# Calculated densities of states near the Fermi level for crystals of four elements

For 7 crystals of four elements, the densities of states near the Fermi level were computed at the RPBE level with GPAW. The table gives the results. Structures used here come from earlier relaxations with PBEsol. Unlike the other columns, the mean atomic mass comes from the formula and not from the calculations.

```
crystal             mean atomic mass (u)  DOS within 0.2 eV of the Fermi level (states/eV per atom)
ZnAu2SnTe4 (I-42m)                136.05                                                       0.19
Sr2TiMoTe6 (P-3m1)                108.47                                                       0.71
K2WI3Br3 (R3m)                     98.05                                                       1.05
TaMoSi3Ge (Amm2)                   72.30                                                       0.27
CaCoNiAs2 (I-4m2)                  61.51                                                       0.73
TaNb2VC4 (I-4m2)                   58.22                                                       0.44
AlBSbN (Pmc2_1)                    43.39                                                       0.11
```

Knowing the mean atomic mass of a crystal here says little about its density of states near the Fermi level. At the top of the density of states near the Fermi level range stands K2WI3Br3 with 1.05 states/eV per atom. At the bottom stands AlBSbN with 0.11 states/eV per atom.